The table gives the net spin moment per atom and density of states at the Fermi level calculated for 6 crystals that contain manganese. The calculations were performed with FLEUR at the LDA (VWN) level. The crystal structures had been relaxed beforehand with PBEsol. The mean atomic mass in the table is not a result of the calculations but follows directly from the chemical formula.

| crystal | structure | net moment per atom (μB) | mean atomic mass (u) | DOS at the Fermi level (states/eV per atom) |
|---|---|---|---|---|
| Mn2AlGaGe2 | P4mm | 0.554 | 59 | 0.80 |
| Y2MnCoPb2 | P-4m2 | 0.651 | 118 | 0.95 |
| Gd2MnCoPb2 | P-4m2 | 2.994 | 140 | 1.02 |
| Mn2FeCo | P4/mmm | 1.711 | 56 | 1.09 |
| La2MnCoPb2 | P-4m2 | 0.658 | 134 | 1.14 |
| MnCo | P4/mmm | 0.229 | 57 | 1.38 |

The highest density of states at the Fermi level in the table is found for MnCo (1.38 states/eV per atom), and the lowest for Mn2AlGaGe2 (0.80 states/eV per atom). The mean atomic mass does not vary in any systematic way with the density of states at the Fermi level for these crystals.